## Table: lattice parameter a and density of crystals of space group P4/nmm that contain antimony

I've put the lattice parameter a and density of 6 crystals of space group P4/nmm that contain antimony into the table below. The figures come from WC calculations run in GPAW 26.7.0. The mean atomic mass isn't a calculated result, of course: it follows directly from the formula.

```
crystal  mean atomic mass (u)  a (Å)  density (g/cm³)
NaSnSb                  87.82  5.419              4.5
CsCdSb                 122.36  4.894              5.7
KCdSb                   91.09  4.783              4.9
KMgSb                   61.72  4.780              3.3
RbMnSb                  87.39  4.625              4.8
NaMgSb                  56.35  4.615              3.4
```

If you compare two crystals, the one with the higher mean atomic mass usually has the larger lattice parameter a as well. There are exceptions, such as CsCdSb compared with NaSnSb. The mean atomic mass is higher for CsCdSb, at 122.36 u rather than 87.82 u, and yet the lattice parameter a is smaller, at 4.894 Å rather than 5.419 Å. NaSnSb has the largest lattice parameter a in the table, at 5.419 Å, and NaMgSb the smallest, at 4.615 Å.